Crystals that contain indium: calculated Poisson's ratio, Debye temperature and Young's modulus

For 13 crystals that contain indium, the Poisson's ratio, Debye temperature and Young's modulus were calculated with PBEsol, using VASP. The results are given in the table below.

\begin{tabular}{lrrr}
\hline
crystal & Poisson's ratio & elastic Debye temperature (K) & Young's modulus (GPa) \\
\hline
ScInN2 (P-4m2) & 0.36 & 395.47 & 120 \\
AlIn5As3N3 (P3m1) & 0.33 & 282.46 & 84 \\
AlGaIn2N4 (P3m1) & 0.30 & 486.11 & 187 \\
Sc2GaInO6 (R-3) & 0.30 & 525.52 & 174 \\
In2IBr (C2/m) & 0.30 & 138.74 & 26 \\
Al3InP4 (Pm) & 0.29 & 432.48 & 104 \\
Al2GaInB2Sb6 (C2) & 0.28 & 272.41 & 80 \\
Ga3In2SbAs4 (I-4m2) & 0.28 & 260.95 & 77 \\
Al3GaInAs5 (Cm) & 0.27 & 331.65 & 94 \\
Y2InN3 (P-3m1) & 0.26 & 521.90 & 243 \\
Sc2Ga2InN5 (C2/m) & 0.26 & 633.05 & 287 \\
Sc5InN6 (C2/m) & 0.21 & 779.93 & 352 \\
InTlTe5 (I-4) & 0.21 & 145.62 & 33 \\
\hline
\end{tabular}

The Debye temperature broadly follows the Young's modulus: where the Young's modulus is higher, the Debye temperature is mostly higher too. An exception is found in ScInN2 and Al3InP4: although the Young's modulus of ScInN2 is higher (120 GPa against 104 GPa), its Debye temperature is lower than that of Al3InP4 (395.47 K against 432.48 K). Averaged over the 4 crystals that contain scandium, the Debye temperature is 583.49 K. For the remaining crystals the mean is 319.15 K.